We used the unnamed code with PBEsol to calculate the Poisson's ratio and elastic constant C11 of 12 crystals of space group P4/mmm. The table shows the values.

| crystal | Poisson's ratio | C11 (GPa) |
|---|---|---|
| Sn2Pb2TeSe2S | 0.2770 | 88 |
| TiNb2Mo3 | 0.3880 | 333 |
| TiGa2Ag | 0.2983 | 179 |
| Al4Ni3Rh | 0.3267 | 220 |
| NbCo2Cu | 0.3644 | 277 |
| Ti3NbN4 | 0.2502 | 537 |
| Ti2NiW | 0.3474 | 257 |
| HfNbSiC | 0.2557 | 308 |
| Ni5SiAs | 0.3356 | 292 |
| In2Co | 0.2807 | 186 |
| Ba2TiRuO6 | 0.2633 | 303 |
| Hf2SnPbO6 | 0.2902 | 348 |

- TiNb2Mo3 has the highest Poisson's ratio, at 0.3880, and Ti3NbN4 the lowest, at 0.2502.
- In this set, the elastic constant C11 does not follow the Poisson's ratio in any clear way.
- The mean Poisson's ratio is 0.3366 over the 3 crystals that contain nickel and 0.2964 over the remaining ones.